For 8 crystals that contain palladium I ran PET-OMat-S calculations in UPET. The table gives the resulting elastic constant C12 and elastic constant C13. The mean atomic mass follows from the formula alone.

| crystal | structure | C12 (GPa) | mean atomic mass (u) | C13 (GPa) |
|---|---|---|---|---|
| NiPdBiSb | P3m1 | 71.7 | 123.96 | 77.95 |
| Au7Pd2Sn3 | P3m1 | 101.7 | 162.31 | 79.98 |
| InPd4 | P-6m2 | 106.6 | 108.10 | 110.70 |
| Hf2Pd | I4/mmm | 86.7 | 154.47 | 117.82 |
| Ni3PdSi2 | P-3m1 | 199.8 | 56.44 | 122.90 |
| Au5Pd3 | P4mm | 120.8 | 163.01 | 144.83 |
| Fe4Pd | I4/mmm | 129.5 | 65.96 | 162.15 |
| CoPdRu2 | P4/mmm | 127.8 | 91.87 | 177.72 |

Where the elastic constant C13 is higher, the elastic constant C12 is mostly higher as well. One exception: CoPdRu2 has a higher elastic constant C13 than Ni3PdSi2, 177.72 GPa against 122.90 GPa, but its elastic constant C12 is lower, 127.8 GPa against 199.8 GPa. Of all entries, Ni3PdSi2 has the highest elastic constant C12 (199.8 GPa) and NiPdBiSb the lowest (71.7 GPa).